Crystals that contain nitrogen and their density, electronic permittivity and birefringence

The table below gives the density, electronic permittivity and birefringence of 17 crystals that contain nitrogen. All values come from r2SCAN calculations carried out in the unnamed plane-wave code.

| crystal | structure | density (g/cm³) | electronic relative permittivity | birefringence, extraordinary less ordinary index |
|---|---|---|---|---|
| ScInN2 | R-3m | 6.5 | 8.129 | -0.07 |
| Hf2GeN4 | I-42d | 9.0 | 6.867 | 0.10 |
| LiMg4B3N6 | Im-3m | 2.5 | 4.245 | 0.00 |
| CaLiMg3B3N6 | R-3m | 2.6 | 4.282 | 0.10 |
| Al2Ga3InN6 | P31m | 5.5 | 5.242 | 0.03 |
| ScAlN2 | P3m1 | 3.4 | 5.393 | -0.01 |
| ZnGa2SiN4 | I-42m | 5.6 | 5.122 | -0.01 |
| AlN | P6_3/mmc | 3.5 | 4.303 | 0.09 |
| AlN | NiAs type | 4.0 | 4.869 | 0.03 |
| SiBPN4 | R3 | 2.5 | 3.555 | -0.02 |
| Sc2InN3 | P-3m1 | 5.8 | 8.377 | -0.05 |
| Al2GaB3N6 | P3m1 | 4.0 | 4.753 | 0.00 |
| Ge3N4 | I-43d | 5.8 | 5.310 | 0.00 |
| ThLi2N2 | P-3 | 7.0 | 6.314 | -0.37 |
| GaAlN2 | P3m1 | 4.8 | 4.757 | 0.03 |
| AlGa2N3 | I-4m2 | 5.2 | 5.014 | 0.00 |
| Y2Sc3GaN6 | R3 | 4.5 | 6.345 | 0.13 |

For the electronic permittivity, Sc2InN3 marks the upper end of the table at 8.377, and SiBPN4 marks the lower end at 3.555. On the whole, the electronic permittivity grows with the density, although the trend admits exceptions. GaAlN2 and ScAlN2 depart from the trend. With a density of 4.8 g/cm³, GaAlN2 exceeds ScAlN2 (3.4 g/cm³), yet the electronic permittivity of GaAlN2, 4.757, is lower than that of ScAlN2, 5.393. The tendency fails again for ZnGa2SiN4 and Y2Sc3GaN6. ZnGa2SiN4 has the higher density, 5.6 g/cm³ against 4.5 g/cm³, while its electronic permittivity of 5.122 remains lower than the 6.345 we find for Y2Sc3GaN6.